The table holds calculated minimum optical phonon frequency, mean nearest-neighbour distance, minimum direct gap and density of 12 crystals of three elements. Method: PBE. Program: VASP.

| crystal | min. optical phonon at Γ (cm⁻¹) | mean nearest-neighbour distance (Å) | minimum direct gap (eV) | density (g/cm³) |
|---|---|---|---|---|
| ZrSiO4 (Cmmm) | 144 | 1.87 | 1.4 | 4.81 |
| Y2Ti2O7 (Fd-3m) | −50 | 2.03 | 2.8 | 4.88 |
| CaReH9 (P6_3/mmc) | −170 | 1.77 | 3.3 | 4.25 |
| Li2HCl (P4/mbm) | −237 | 2.20 | 3.1 | 1.50 |
| Cd2SeS (P6_3mc) | 26 | 2.60 | 0.7 | 4.99 |
| Al2CdTe4 (spinel) | 56 | 2.83 | 0.7 | 5.34 |
| CaMg7Si4 (P-43m) | 127 | 2.78 | 0.4 | 1.98 |
| Na3TaSe4 (I-43m) | 54 | 2.67 | 1.6 | 4.42 |
| MgBe3O4 (Cm) | 211 | 1.69 | 5.5 | 2.89 |
| GeSnTe2 (R-3m) | −62 | 3.07 | 0.3 | 6.19 |
| SrHfO3 (I4/mcm) | −77 | 2.19 | 4.1 | 7.50 |
| YGaSb2 (P3m1) | 21 | 2.79 | 0.3 | 4.61 |

- Sorted by mean nearest-neighbour distance, the crystals show a mostly falling minimum direct gap. A crystal with a larger mean nearest-neighbour distance usually has a smaller minimum direct gap.
- Compare Li2HCl and ZrSiO4. For Li2HCl, the mean nearest-neighbour distance is 2.20 Å, for ZrSiO4 it is 1.87 Å. So the mean nearest-neighbour distance of Li2HCl is larger. But the minimum direct gap of Li2HCl, 3.1 eV, is larger than that of ZrSiO4, 1.4 eV.
- Of the crystals in the table, 4 contain oxygen. Mean minimum direct gap of this group: 3.4 eV. Mean minimum direct gap of the others: 1.3 eV.

Phonon frequencies follow. By convention, imaginary frequencies appear with a negative sign. A structure with an imaginary frequency is not stable in this form.